**Computed band gap, density of states near the Fermi level, mean nearest-neighbour distance and surface energy of films that contain tin**

The table holds calculated band gap, density of states near the Fermi level, mean nearest-neighbour distance and surface energy. It covers 14 films that contain tin. The method is r2SCAN, and the program is VASP.

```
crystal         crystal structure    film  band gap (eV)  DOS within 0.2 eV of the Fermi level (states/eV per atom)  mean nearest-neighbour distance (Å)  surface energy (J/m²)
Ag3Sn(100)                   Pmmn   9.6 Å          0.000                                                      0.266                                 2.93                  0.674
Ge2Sn3(100)                P4/mbm   4.0 Å          0.000                                                      0.377                                 2.93                  0.353
BaAu2Sn2(100)              P4/nmm   9.5 Å          0.000                                                      0.518                                 2.90                  0.649
Ti3Sn(0001)              P6_3/mmc   7.0 Å          0.000                                                      1.666                                 2.87                  1.765
CuAgSn(001)                I4/mmm  18.9 Å          0.000                                                      0.301                                 2.71                  0.515
PtSn4(001)                   Ccce  12.8 Å          0.000                                                      0.434                                 2.71                  0.628
WSnTe4(110)                  Imma   5.6 Å          0.000                                                      0.461                                 2.68                  0.152
LiPd2Sn(110)              Heusler   4.4 Å          0.000                                                      0.418                                 2.68                  0.934
PtSn(10-10)             NiAs type   3.6 Å          0.000                                                      0.502                                 2.65                  1.028
NiAg2Sn(100)               P4/nmm   6.3 Å          0.000                                                      0.595                                 2.65                  1.041
RhSn(001)                   P2_13   5.1 Å          0.000                                                      0.491                                 2.64                  1.048
CoCuSn2(10-10)              P-3m1   3.4 Å          0.000                                                      0.548                                 2.56                  0.924
Ni3Sn4(110)                  C2/m   3.8 Å          0.000                                                      0.693                                 2.53                  1.148
Ni3Sn(111)             Cu3Au type   4.2 Å          0.000                                                      1.551                                 2.47                  1.493
```

Where the surface energy is higher, the density of states near the Fermi level is usually higher too. Ag3Sn(100) and WSnTe4(110) run against this tendency. The surface energy of Ag3Sn(100) is higher, at 0.674 J/m² against 0.152 J/m². Yet its density of states near the Fermi level is lower, at 0.266 states/eV per atom against 0.461 states/eV per atom.

LiPd2Sn(110) and BaAu2Sn2(100) are a further exception. LiPd2Sn(110) has the higher surface energy, at 0.934 J/m² against 0.649 J/m². Its density of states near the Fermi level is still lower, at 0.418 states/eV per atom against 0.518 states/eV per atom. The mean surface energy is 1.227 J/m² for the 3 crystals that contain nickel. For the remaining crystals it is 0.788 J/m². The surface energy ranges from 0.152 J/m² for WSnTe4(110) to 1.765 J/m² for Ti3Sn(0001).